Using the unnamed code at the BLYP level, we obtained the density and lattice parameter a of 9 crystals with the rock-salt structure, as listed below. Unlike the other columns, the mean atomic mass is obtained from the formula rather than from the calculations. As is usual for BLYP, the volumes slightly exceed measured values, which makes the densities slightly too low.

| crystal | density (g/cm³) | a (Å) | mean atomic mass (u) |
|---|---|---|---|
| PbSe | 7.40 | 6.357 | 143.09 |
| TlF | 7.63 | 5.792 | 111.69 |
| CsBr | 3.27 | 7.560 | 106.41 |
| SnAs | 6.06 | 5.963 | 96.82 |
| HfC | 12.18 | 4.701 | 95.25 |
| LaP | 4.83 | 6.157 | 84.94 |
| BaO | 5.64 | 5.651 | 76.66 |
| CoO | 6.24 | 4.304 | 37.47 |
| MgO | 3.42 | 4.276 | 20.15 |

CsBr shows the largest lattice parameter a in the set, 7.560 Å, and MgO the smallest, 4.276 Å. A higher mean atomic mass is, for most entries, accompanied by a larger lattice parameter a. For TlF and LaP, the trend does not hold: the mean atomic mass is 111.69 u for TlF and 84.94 u for LaP, whereas the lattice parameter a is 5.792 Å and 6.157 Å, respectively, so the lattice parameter a of TlF is smaller.